Calculated formation energy, volume per atom and effective electron mass of crystals that contain oxygen

For 8 crystals that contain oxygen, the table reports the formation energy, volume per atom and effective electron mass as calculated with PBEsol+D3 in SIESTA 5.4.2.

```
crystal             formation energy (eV/atom)  volume per atom (Å³)  electron mass (mₑ)
Sr2Sb2S3O2 (C2/m)                        −1.81                20.863                 0.4
BaSrO4 (Cmmm)                            −2.16                14.891                 0.6
CdSnO3 (R3c)                             −1.55                12.586                 0.1
SrCaO4 (I422)                            −2.12                12.316                 0.7
ZnIn2SnO6 (R3)                           −1.70                12.107                 0.2
ZnCdSn2O6 (R3)                           −1.60                12.008                 0.2
BaLi2MgAs2O8 (P-3)                       −2.14                11.929                 0.5
AlGaAg2O4 (P-6m2)                        −1.81                11.377                 0.4
```

In these crystals, the effective electron mass does not follow the volume per atom in any clear way. The volume per atom hardly differs between ZnCdSn2O6 and BaLi2MgAs2O8, at 12.008 Å³ and 11.929 Å³, while the effective electron mass differs clearly, at 0.2 mₑ and 0.5 mₑ.